## Calculated minimum direct gap, mean nearest-neighbour distance and ionisation energy of single layers

All values in the table are calculated. They cover the minimum direct gap, mean nearest-neighbour distance and ionisation energy of 9 single layers and come from RPBE+D3 runs in VASP.

```
crystal	minimum direct gap (eV)	mean nearest-neighbour distance (Å)	ionisation energy (eV)
Al2PCl	1.9	2.263	6.010
As2S3	1.3	2.316	5.522
As2Se3	0.9	2.515	5.072
LiBiCl4	3.2	2.705	7.504
As2Te3	0.7	2.732	4.690
AgBiCl4	2.0	2.755	6.598
BiSbTeSe2	1.2	2.925	5.563
BiSbTe3	1.1	3.079	5.090
Bi2Te3	1.3	3.122	5.350
```

At the top end, LiBiCl4 reaches an ionisation energy of 7.504 eV, and at the bottom end As2Te3 has 4.690 eV. The minimum direct gap generally follows the ionisation energy: where one is higher, the other is usually larger. Compare BiSbTeSe2 and Bi2Te3: 5.563 eV against 5.350 eV for the ionisation energy, but 1.2 eV against 1.3 eV for the minimum direct gap, so the minimum direct gap of BiSbTeSe2 is smaller despite its higher ionisation energy. The mean ionisation energy is 6.704 eV for the 3 crystals that contain chlorine and 5.215 eV for the others.